Computed maximum zone-centre phonon frequency without LO shift and elastic constant C12 of crystals that contain tin

Below are 13 crystals that contain tin. Their maximum zone-centre phonon frequency without LO shift and elastic constant C12 come from calculations with SevenNet-0, run in SevenNet. Keep in mind that the mean atomic mass is fixed by the formula. It is not an outcome of the calculations.

\begin{tabular}{lrrr}
\hline
crystal & max. phonon at Γ, no LO shift (cm⁻¹) & mean atomic mass (u) & C12 (GPa) \\
\hline
AgAu5Sn6 (P-3m1) & 104.96 & 150.41 & 65.2 \\
Gd2AuSn4 (P-4m2) & 136.58 & 140.90 & 74.2 \\
Cu2AgSn (F-43m) & 152.95 & 88.42 & 112.7 \\
NiRuSn8 (I-4c2) & 158.39 & 110.94 & 61.7 \\
SrCaPd8Sn4 (I422) & 187.18 & 103.85 & 88.8 \\
MgAg4Sn (F-43m) & 243.30 & 95.75 & 64.1 \\
Co4GeSn (P-6m2) & 261.73 & 71.18 & 249.1 \\
Ba2TaSnO6 (P4/mmm) & 504.56 & 67.03 & 59.5 \\
BaSnCO (P3m1) & 526.78 & 71.01 & 54.1 \\
NaSnO3 (P4mm) & 592.87 & 37.94 & 39.3 \\
GeSn6C5 (P3m1) & 682.38 & 70.41 & 92.4 \\
Sr3Ru2SnO9 (P4/mmm) & 720.80 & 48.51 & 94.8 \\
BaAl2SnO6 (P4/mmm) & 775.20 & 40.60 & 185.0 \\
\hline
\end{tabular}

Co4GeSn has the highest elastic constant C12 in the table, 249.1 GPa. At the other end, NaSnO3 has the lowest elastic constant C12, 39.3 GPa. We find no clear trend connecting elastic constant C12 and maximum zone-centre phonon frequency without LO shift for these crystals.